Calculated isotopically pure lattice thermal conductivity at 300 K and formation energy for crystals that contain magnesium

This table holds the isotopically pure lattice thermal conductivity at 300 K and formation energy of 9 crystals that contain magnesium, calculated with PET-OMat-S+D3(BJ) in UPET 0.3.1.

```
crystal     structure  lattice thermal conductivity at 300 K, single isotopes (W/(m K))  formation energy (eV/atom)
Mg3PbSe4        P-43m                                                              0.79                      -0.944
MgZn2S3           R3m                                                             16.31                      -1.071
KMgSb          P4/nmm                                                              3.82                      -0.588
MgCu2GeTe4      I-42m                                                              3.73                      -0.198
MgZn2TeSe2       P3m1                                                              6.27                      -0.660
Mg3TeSe2        I-4m2                                                              7.24                      -1.071
BaMg2P2         P-3m1                                                              6.53                      -0.949
MgSe         wurtzite                                                             17.43                      -1.228
Mg3CdSe4        P-43m                                                              6.64                      -1.055
```

On the whole, the formation energy is lower where the isotopically pure lattice thermal conductivity at 300 K is higher. One pair that does not fit is KMgSb (isotopically pure lattice thermal conductivity at 300 K 3.82 W/(m K), formation energy -0.588 eV/atom) and Mg3PbSe4 (isotopically pure lattice thermal conductivity at 300 K 0.79 W/(m K), formation energy -0.944 eV/atom). The isotopically pure lattice thermal conductivity at 300 K of KMgSb is higher, and still its formation energy is higher. Taking only the 3 crystals that contain tellurium, I get a mean formation energy of -0.643 eV/atom, against -0.972 eV/atom for all other entries.